Energy above the bulk, layer spacing and density of states near the Fermi level of sheets that contain sulfur

We calculated the energy above the bulk, layer spacing and density of states near the Fermi level of 12 sheets that contain sulfur with PBE+D3(BJ), using VASP 6.6.1. The results are collected in the table.

```
crystal        form  energy above the bulk (J/m²)  layer spacing (Å)  DOS within 0.2 eV of the Fermi level (states/eV per atom)
LiTa2S4    2 layers                         0.639              12.17                                                       0.37
Hf2TaSeS5  2 layers                         0.476               5.87                                                       0.30
Ta2ReMoS8  2 layers                         0.583               5.97                                                       0.35
TiTeS      3 layers                         0.580               6.13                                                       0.44
SnTeS      2 layers                         0.373              12.33                                                       0.33
TaSnS4     2 layers                         0.421               5.67                                                       0.41
Pt2TeS     2 layers                         0.954               6.37                                                       0.52
ZnSiS3     3 layers                         0.456               8.94                                                       0.24
ReMoS4     3 layers                         0.596               6.02                                                       0.48
ReWS4      2 layers                         0.608               6.06                                                       0.47
TaTeS      5 layers                         0.649               6.39                                                       0.73
Ta4SeS     2 layers                         1.144               9.29                                                       0.56
```

As a tendency, a higher energy above the bulk went with a higher density of states near the Fermi level in this table. Comparing LiTa2S4 with TiTeS gave an exception. LiTa2S4 had a higher energy above the bulk, 0.639 J/m² against 0.580 J/m², and still a density of states near the Fermi level that was lower, 0.37 states/eV per atom against 0.44 states/eV per atom. The density of states near the Fermi level was highest for TaTeS (0.73 states/eV per atom) and lowest for ZnSiS3 (0.24 states/eV per atom). The energy above the bulk hardly separated LiTa2S4 (0.639 J/m²) from TaTeS (0.649 J/m²). The density of states near the Fermi level did: 0.37 states/eV per atom for LiTa2S4, 0.73 states/eV per atom for TaTeS.